For 10 crystals of three elements we compute the mean nearest-neighbour distance and elastic constant C12 with PET-OMat-S in UPET. The table gives the values.

```
crystal            mean nearest-neighbour distance (Å)  C12 (GPa)
Li2MgBi (P4/mmm)                                  3.10         18
ZnPbS2 (R3m)                                      2.49         30
ScPb3B3 (R3m)                                     2.07         53
NiCuSn3 (P3m1)                                    2.70         59
Al6CoCu2 (P-3m1)                                  2.45         74
K3Ag3Bi2 (P-6m2)                                  3.12         87
Mn3Al2Co3 (P-4m2)                                 2.55        115
TiCrSb (P-62m)                                    2.68        117
CrTeO6 (P4mm)                                     1.78        130
TaAl2Ni (I-4m2)                                   2.70        154
```

The elastic constant C12 is highest for TaAl2Ni, at 154 GPa, and lowest for Li2MgBi, at 18 GPa. Comparing the mean nearest-neighbour distance with the elastic constant C12, we see no consistent pattern. The mean elastic constant C12 is 114 GPa among the 3 crystals that contain aluminium and 71 GPa among the others. NiCuSn3 and TiCrSb have nearly the same mean nearest-neighbour distance (2.70 Å and 2.68 Å), but clearly different values of the elastic constant C12 (59 GPa and 117 GPa).